Using the unnamed code at the LDA level, I obtained the shear modulus and formation energy for 13 crystals that contain carbon, as tabulated below.

| crystal | shear modulus (GPa) | formation energy (eV/atom) |
|---|---|---|
| HfTa2C3 (Immm) | 235 | -0.821 |
| Mn6ZnGeC2 (P4/mmm) | 131 | -0.077 |
| Si11C (R3) | 70 | 0.088 |
| TaC (NiAs type) | 187 | -0.300 |
| YTaC2 (R-3m) | 168 | -0.575 |
| Hf4CN2 (I4/mmm) | 130 | -1.520 |
| ZnCr6GeC2 (P4/mmm) | 106 | 0.051 |
| TaC (P6_3/mmc) | 108 | -0.453 |
| TaGeC2 (P6_3mc) | 90 | 0.394 |
| Si2Sn3C (I-4m2) | 42 | 0.535 |
| TaC (WC type) | 151 | -0.253 |
| Si7GeSnC7 (R3m) | 123 | 0.209 |
| Si7SnC8 (F-43m) | 169 | -0.082 |

In general, the formation energy is lower where the shear modulus is higher, although the trend is not strict. An exception is found for TaC (NiAs type) and Hf4CN2: the shear modulus of TaC (NiAs type) is higher (187 GPa against 130 GPa), yet its formation energy is higher (-0.300 eV/atom against -1.520 eV/atom). I find another exception in Mn6ZnGeC2 and TaC (P6_3/mmc). With 131 GPa against 108 GPa, Mn6ZnGeC2 has the higher shear modulus, but its formation energy is higher than that of TaC (P6_3/mmc), at -0.077 eV/atom compared with -0.453 eV/atom. Although the shear modulus of Mn6ZnGeC2 (131 GPa) is close to that of Hf4CN2 (130 GPa), their formation energies differ markedly, at -0.077 eV/atom and -1.520 eV/atom. In terms of formation energy, Si2Sn3C (0.535 eV/atom) and Hf4CN2 (-1.520 eV/atom) mark the two ends of the set.